# Table of ionisation energy, mean nearest-neighbour distance, electron affinity and band gap for films with (11-20) faces that contain bromine

The following table gives calculated values of ionisation energy, mean nearest-neighbour distance, electron affinity and band gap for 13 films with (11-20) faces that contain bromine. All calculations used PBEsol and were run in VASP 6.6.1.

| crystal | crystal structure | film | ionisation energy (eV) | mean nearest-neighbour distance (Å) | electron affinity (eV) | band gap (eV) |
|---|---|---|---|---|---|---|
| KBrF6(11-20) | R-3 | 3.8 Å | 8.435 | 1.987 | 4.6 | 3.83 |
| LiCrPBr(11-20) | P3m1 | 5.3 Å | 4.695 | 2.348 | 4.4 | 0.29 |
| Ag2IBr(11-20) | R3m | 8.9 Å | 5.889 | 2.664 | 4.2 | 1.70 |
| CuAgBr2(11-20) | R3m | 4.1 Å | 5.012 | 2.396 | 3.6 | 1.39 |
| KBrO3(11-20) | R3m | 11.9 Å | 6.569 | 1.894 | 2.7 | 3.90 |
| CsK3Tl2Br6(11-20) | – | 7 Å, Tl at the surface | 5.689 | 3.179 | 2.3 | 3.37 |
| Na4TlBrCl4(11-20) | R-3m | 8.1 Å | 5.816 | 2.753 | 2.3 | 3.50 |
| Li2IBr(11-20) | – | 8 Å, I at the surface | 6.791 | 2.541 | 2.2 | 4.54 |
| CsK3Na2Br6(11-20) | – | 7 Å, Na at the surface | 5.992 | 3.026 | 2.2 | 3.83 |
| CsRb2K3Br6(11-20) | – | 7 Å, Rb at the surface | 5.621 | 3.205 | 1.7 | 3.89 |
| K2BrCl(11-20) | R-3m | 6.8 Å | 5.519 | 3.122 | 1.6 | 3.90 |
| CsKBr2(11-20) | – | 7 Å, Cs at the surface | 5.432 | 3.227 | 1.6 | 3.87 |
| Li2BrF(11-20) | – | 8 Å, F at the surface | 6.356 | 2.001 | 1.5 | 4.87 |

The band gap ranges from 0.29 eV for LiCrPBr(11-20) to 4.87 eV for Li2BrF(11-20). Crystals with a larger band gap tend to have a smaller electron affinity. The trend does not hold for every pair. KBrO3(11-20) has the larger band gap (3.90 eV against 3.83 eV), yet its electron affinity is larger than that of CsK3Na2Br6(11-20) (2.7 eV against 2.2 eV). KBrF6(11-20) and K2BrCl(11-20) have nearly the same band gap, 3.83 eV and 3.90 eV, but clearly different electron affinities: 4.6 eV and 1.6 eV.